Results for crystals that contain bismuth: elastic constant C12, formation energy and longitudinal speed of sound

Values of elastic constant C12, formation energy and longitudinal speed of sound for 11 crystals that contain bismuth are given below. They were calculated with CP2K at the LDA level.

```
crystal            C12 (GPa)  formation energy (eV/atom)  longitudinal speed of sound (km/s)
CoBi (NiAs type)          87                        0.28                                 4.1
AlIn2Bi3 (P3m1)           29                        0.02                                 3.1
Ga2InBi2P (I-4m2)         35                       −0.01                                 3.5
GaIn2Bi2P (I-4m2)         28                       −0.02                                 3.4
Al2BiAs (P3m1)            41                       −0.18                                 4.3
Al2InBiAs2 (P3m1)         37                       −0.18                                 3.9
LaBi (rock salt)          14                       −1.13                                 3.5
Ca6BiSbN2 (Fm-3m)         25                       −1.28                                 5.5
Ca2BiCl (P3m1)            22                       −1.53                                 3.3
Ga2InBiO6 (P-3m1)        142                       −1.76                                 5.9
ScAlBi2O6 (P-6m2)        139                       −2.29                                 5.7
```

The longitudinal speed of sound ranges from 3.1 km/s for AlIn2Bi3 to 5.9 km/s for Ga2InBiO6. Where the longitudinal speed of sound is higher, the elastic constant C12 is mostly higher too. Compare LaBi with AlIn2Bi3. The longitudinal speed of sound is 3.5 km/s for LaBi and 3.1 km/s for AlIn2Bi3. The elastic constant C12 is 14 GPa for LaBi and 29 GPa for AlIn2Bi3, so LaBi has the lower elastic constant C12 despite its higher longitudinal speed of sound.